## Calculated formation energy and mean nearest-neighbour distance of crystals of four elements

This table holds 15 crystals of four elements. Its columns give the formation energy and mean nearest-neighbour distance. All values came from rev-vdW-DF2 calculations in VASP.

```
crystal      structure  formation energy (eV/atom)  mean nearest-neighbour distance (Å)
CdCuPb2O4         P4mm                     -0.9725                                2.172
Au2Rh2TeC         P4mm                      0.6461                                2.317
Al4In2AsN5        P3m1                     -0.8672                                2.001
Ga2Ag2TeSe3       P3m1                     -0.0237                                2.534
In3BiTe4Se2        R3m                     -0.3006                                2.933
GaInAsCl          P3m1                     -0.2469                                2.651
ZrHfTeSe3         P3m1                     -1.2232                                2.719
Ga2InB3As6        P3m1                      0.2279                                2.295
GaGe2BiTe5         R3m                     -0.1368                                2.912
GeSnSeS         Pmn2_1                     -0.4247                                2.617
GaB3As2N2          R3m                     -0.1291                                1.757
Pt5TeSe8S         P3m1                     -0.3725                                2.542
Mn2TeSeS2         P2/m                     -0.5073                                2.398
TaFeTe2S2        P-6m2                     -0.2603                                2.561
PtSn3SeS7         P3m1                     -0.4671                                2.558
```

In these crystals, the mean nearest-neighbour distance did not follow the formation energy in any clear way. The mean nearest-neighbour distance ranged from 1.757 Å for GaB3As2N2 to 2.933 Å for In3BiTe4Se2.